Crystals that contain magnesium and their shear modulus and elastic constant C11

We calculate the shear modulus and elastic constant C11 of 17 crystals that contain magnesium with r2SCAN in the unnamed code, and the following table reports the results.

| crystal | structure | shear modulus (GPa) | C11 (GPa) |
|---|---|---|---|
| Mg3ZnIn2 | P-62m | 13.03 | 62.75 |
| MgCdTe2 | P-4m2 | 13.76 | 61.31 |
| ThMg2 | cubic Laves | 20.16 | 86.34 |
| MgAg2 | cubic Laves | 26.74 | 103.04 |
| MgCdO2 | P3m1 | 30.60 | 143.85 |
| MgZn3C4N8 | R-3m | 32.49 | 157.86 |
| MgO | P4_2/mnm | 40.68 | 131.66 |
| MgZn3O4 | P3m1 | 44.19 | 209.09 |
| Mg5ZnSe6 | P4/mmm | 46.10 | 131.10 |
| MgZnO2 | P3m1 | 46.31 | 207.70 |
| MgS | rock salt | 57.55 | 151.46 |
| MgIn2O4 | spinel | 65.06 | 213.71 |
| MgHfN2 | P3m1 | 75.97 | 357.35 |
| MgBe3O4 | P3m1 | 84.70 | 320.57 |
| Mg4SiSnO8 | F-43m | 86.89 | 255.40 |
| Mg5ZnO6 | P4/mmm | 123.13 | 348.79 |
| MgWN2 | P6_3/mmc | 214.21 | 623.58 |

MgWN2 shows the highest shear modulus in the table (214.21 GPa), while Mg3ZnIn2 shows the lowest (13.03 GPa). A higher elastic constant C11 tends to go with a higher shear modulus in this table. MgZn3C4N8 and Mg5ZnSe6 depart from the trend. With an elastic constant C11 of 157.86 GPa, MgZn3C4N8 exceeds Mg5ZnSe6 (131.10 GPa), yet the shear modulus of MgZn3C4N8, 32.49 GPa, is lower than that of Mg5ZnSe6, 46.10 GPa. The mean shear modulus is 107.56 GPa among the 3 crystals that contain nitrogen and 49.92 GPa among the others.